Listed below are the density, volume per atom and elastic constant C13 of 10 crystals that contain gallium. The numbers come from calculations with r2SCAN+rVV10 as the method and VASP as the code. Whether each of these crystals can actually be made is not something these calculations answer. Some of them exist only on paper.

| crystal | structure | density (g/cm³) | volume per atom (Å³) | C13 (GPa) |
|---|---|---|---|---|
| Ga3AsP2 | P3m1 | 4.59 | 20.88 | 39 |
| GaTlSe2 | I4/mcm | 6.92 | 25.91 | 20 |
| GaInN2 | R-3m | 8.05 | 10.96 | 99 |
| ScGaN2 | R-3m | 5.71 | 10.38 | 103 |
| GaP | P-6m2 | 3.61 | 23.18 | 9 |
| AlGa2SbP2 | P3m1 | 4.25 | 22.80 | 36 |
| Ga3As2P | I-4m2 | 4.98 | 21.69 | 55 |
| AlGa2SbAs2 | P3m1 | 4.94 | 24.55 | 33 |
| BaGaO2F | P4/mmm | 6.71 | 12.78 | 84 |
| Ga3P2N | P3m1 | 4.62 | 17.07 | 54 |

No crystal here exceeds ScGaN2 in elastic constant C13, which reaches 103 GPa, and none falls below GaP, which comes to 9 GPa. As a rule, where the volume per atom is larger, the elastic constant C13 is lower. Compare GaTlSe2 with GaP: although GaTlSe2 has the larger volume per atom, 25.91 Å³ as opposed to 23.18 Å³, its elastic constant C13 (20 GPa) is higher than that of GaP (9 GPa).